**Results for crystals that contain germanium: effective hole mass, volume per atom and density**

This table collects our LDA results for the effective hole mass, volume per atom and density of 7 crystals that contain germanium. We run all calculations in CP2K 2026.2.

| crystal | structure | hole mass (mₑ) | volume per atom (Å³) | density (g/cm³) |
|---|---|---|---|---|
| Si13Ge | Cm | 0.216 | 19.7 | 2.635 |
| Si13Ge | R3 | 0.218 | 19.7 | 2.635 |
| Si2Ge | P-3m1 | 0.188 | 20.3 | 3.519 |
| Zn2SiGeP4 | Pc | 0.301 | 18.7 | 3.936 |
| ZrSi3Ge2N8 | Pm | 1.204 | 11.8 | 4.348 |
| ZnCuAgGeS4 | I-4 | 0.210 | 19.0 | 4.793 |
| Y2Ge2O5 | P-3m1 | 1.420 | 13.9 | 5.338 |

As a tendency, the table pairs a larger volume per atom with a smaller effective hole mass. Si13Ge (R3) and ZnCuAgGeS4 go against this tendency. The volume per atom of Si13Ge (R3) is larger (19.7 Å³ against 19.0 Å³), yet its effective hole mass is larger (0.218 mₑ against 0.210 mₑ).